**Formation energy, net spin moment per atom and mean nearest-neighbour distance of crystals that contain iron**

This table holds formation energy, net spin moment per atom and mean nearest-neighbour distance for 10 crystals that contain iron, all calculated in SIESTA at the PBEsol level.

| crystal | formation energy (eV/atom) | net moment per atom (μB) | mean nearest-neighbour distance (Å) |
|---|---|---|---|
| FeP (Pnma) | −0.71 | 0.00 | 2.21 |
| FeBi (Cmcm) | 0.50 | 0.00 | 2.73 |
| FeCu5Sn6 (R-3) | 0.03 | 0.14 | 2.56 |
| In8CdFe (C222) | 0.14 | 0.17 | 2.72 |
| Ti4MnFeO8 (F-43m) | −2.66 | 0.45 | 1.98 |
| RbScFeN2 (P-4m2) | −0.74 | 0.45 | 2.26 |
| MnFePt6 (P4/mmm) | −0.27 | 1.08 | 2.72 |
| MnFePd6 (P4/mmm) | −0.16 | 1.09 | 2.70 |
| Fe4Co5Ni (Cmmm) | 0.02 | 1.97 | 2.41 |
| Fe5Pt3 (Im-3m) | −0.03 | 1.97 | 2.58 |

The table shows a tendency for mean nearest-neighbour distance to follow formation energy. Crystals with a higher formation energy mostly have a larger mean nearest-neighbour distance. FeCu5Sn6 and MnFePt6 break the pattern. Formation energy: 0.03 eV/atom for FeCu5Sn6, −0.27 eV/atom for MnFePt6. Mean nearest-neighbour distance: 2.56 Å for FeCu5Sn6, 2.72 Å for MnFePt6, so the mean nearest-neighbour distance of FeCu5Sn6 is smaller. Of all entries, FeBi shows the highest formation energy (0.50 eV/atom) and Ti4MnFeO8 the lowest (−2.66 eV/atom). Mean formation energy: −1.03 eV/atom for the 3 crystals that contain manganese, −0.11 eV/atom for the rest.